### Crystals of space group Fm-3m: Poisson's ratio, elastic constant C12 and refractive index

Listed here are 8 crystals of space group Fm-3m with their Poisson's ratio, elastic constant C12 and refractive index, as calculated with PBEsol in the unnamed plane-wave code.

| crystal | Poisson's ratio | C12 (GPa) | long-wavelength refractive index |
|---|---|---|---|
| In2SiF6 | 0.420 | 19.99 | 1.7 |
| Na6CdBr8 | 0.260 | 8.62 | 1.7 |
| Cs2ZrBr6 | 0.269 | 8.19 | 1.9 |
| Sr2HfGeO6 | 0.252 | 105.28 | 2.1 |
| Ca2TaAlO6 | 0.256 | 108.34 | 2.1 |
| K2TaSbO6 | 0.224 | 72.31 | 2.1 |
| Ba2TaAlO6 | 0.252 | 126.08 | 2.2 |
| Ba2TiSiO6 | 0.234 | 136.69 | 2.4 |

A higher elastic constant C12 mostly goes with a higher refractive index in this table. Compare In2SiF6 and Cs2ZrBr6. Although the elastic constant C12 of In2SiF6 (19.99 GPa) is higher than that of Cs2ZrBr6 (8.19 GPa), the refractive index of In2SiF6 (1.7) is lower than that of Cs2ZrBr6 (1.9). I find the highest elastic constant C12 for Ba2TiSiO6 and the lowest for Cs2ZrBr6, at 136.69 GPa and 8.19 GPa respectively.